## Computed formation energies of selected crystals of space group C2/m

For this report I calculated the formation energies of 10 crystals of space group C2/m, using PBEsol in VASP, and the results are gathered in the table below. It should be said that the mean atomic mass is taken from the formula and is not an output of the calculations.

```
crystal    mean atomic mass (u)  formation energy (eV/atom)
SrScGa8                   69.04                      -0.340
BaPd2As2                 100.00                      -0.767
HfTiSi4                   56.45                      -0.652
SrCaO4                    31.95                      -2.019
Ga13Fe                    68.73                       0.015
Nb6CN5                    53.29                      -1.141
Ge2SeS                    64.07                      -0.246
W5Se8                    119.31                      -0.295
LuScAl4O8                 32.56                      -2.948
Cu3Au2                   116.92                      -0.025
```

- The data suggest that the formation energy tends to increase with the mean atomic mass, even if not every crystal follows this.
- BaPd2As2 goes against this. Its mean atomic mass is higher than that of Ge2SeS (100.00 u against 64.07 u), yet its formation energy is lower (-0.767 eV/atom against -0.246 eV/atom).
- The formation energy ranges from -2.948 eV/atom for LuScAl4O8 up to 0.015 eV/atom for Ga13Fe.